# Calculated mean nearest-neighbour distance, density, elastic constant C12 and elastic constant C11 for crystals of two elements

For 8 crystals of two elements, the mean nearest-neighbour distance, density, elastic constant C12 and elastic constant C11 were calculated with WC using SIESTA, and the results are collected in the table below.

| crystal | structure | mean nearest-neighbour distance (Å) | density (g/cm³) | C12 (GPa) | C11 (GPa) |
|---|---|---|---|---|---|
| NbC | rock salt | 2.23 | 7.831 | 126.7 | 708 |
| VMn | CsCl type | 2.46 | 7.634 | 136.9 | 541 |
| TiIn | P4/mmm | 2.97 | 7.219 | 56.8 | 186 |
| BaO | NiAs type | 2.72 | 6.376 | 69.0 | 123 |
| LaS | rock salt | 2.92 | 5.717 | 25.1 | 224 |
| Al2In | CdI2 type | 2.91 | 4.725 | 58.2 | 84 |
| MgS3 | P-42_1m | 2.22 | 2.303 | 62.7 | 103 |
| NaH | rock salt | 2.41 | 1.431 | 12.6 | 47 |

There is a general tendency for the elastic constant C11 to be higher where the density is higher, although the pattern is not strict. One departure from the trend involves TiIn and LaS. The density is 7.219 g/cm³ for TiIn and 5.717 g/cm³ for LaS, whereas the elastic constant C11 is 186 GPa and 224 GPa respectively, so the elastic constant C11 of TiIn is lower despite its higher density.